Listed below are 11 crystals of the CsCl type with their formation energy and lattice parameter a. All values were computed with r2SCAN using VASP.

```
crystal  formation energy (eV/atom)  a (Å)
VMn                          -0.151  2.855
TaRu                         -0.306  3.158
FePd                         -0.017  3.040
NiGe                          0.025  2.936
NaBr                         -1.744  3.674
CuSi                          0.427  2.976
GaRh                         -0.725  3.005
VRu                          -0.274  2.989
NbRu                         -0.211  3.159
ZrPt                         -0.992  3.343
AgCl                         -0.500  3.393
```

A larger lattice parameter a generally goes with a lower formation energy. An exception is NbRu. With a larger lattice parameter a than GaRh (3.159 Å and 3.005 Å), it has the higher formation energy (-0.211 eV/atom and -0.725 eV/atom). CuSi and GaRh are close in lattice parameter a, at 2.976 Å and 3.005 Å, yet well apart in formation energy, at 0.427 eV/atom and -0.725 eV/atom. The formation energy ranges from -1.744 eV/atom for NaBr to 0.427 eV/atom for CuSi. Replacing one element by the next member of its group does not shift the formation energy consistently: VRu -0.274 eV/atom, NbRu -0.211 eV/atom, TaRu -0.306 eV/atom.